## Young's modulus and volume per atom of crystals that contain scandium

Here are 13 crystals that contain scandium. Their Young's modulus and volume per atom were calculated with PET-OMAD-S in UPET. The mean atomic mass column is taken from the formula, not calculated.

| crystal | Young's modulus (GPa) | volume per atom (Å³) | mean atomic mass (u) |
|---|---|---|---|
| ScSnSe2I (I-4m2) | 26.6 | 32.4 | 89.70 |
| ScNbSiGeTe8 (Cm) | 46.8 | 27.2 | 104.95 |
| ScBi (rock salt) | 87.7 | 26.1 | 126.97 |
| LaLu4Sc3S12 (Pm) | 64.0 | 21.3 | 67.92 |
| ScAgSeS (R3m) | 32.9 | 19.7 | 65.96 |
| ScZn (CsCl type) | 104.5 | 18.0 | 55.17 |
| ScTaAl2As2 (F222) | 183.0 | 16.6 | 71.62 |
| ScNbSi2 (Pmc2_1) | 217.1 | 16.0 | 48.51 |
| YSc2AlN4 (P2/m) | 313.4 | 11.4 | 32.73 |
| YSc4AlN6 (C2) | 337.5 | 11.3 | 31.65 |
| Sc4AlInN6 (Cmmm) | 338.9 | 11.0 | 33.81 |
| ScGaO3 (R3c) | 202.0 | 10.6 | 32.54 |
| Sc3Al2InN6 (P1) | 290.7 | 10.5 | 32.31 |

Crystals with a higher Young's modulus mostly have a smaller volume per atom. An exception: YSc2AlN4 has a higher Young's modulus than ScGaO3 (313.4 GPa, 202.0 GPa), and still its volume per atom is larger (11.4 Å³, 10.6 Å³). The Young's modulus averages 320.1 GPa over the 4 crystals that contain nitrogen and 107.2 GPa over the rest. Sc4AlInN6 tops the table in Young's modulus with 338.9 GPa, while ScSnSe2I sits at the bottom with 26.6 GPa.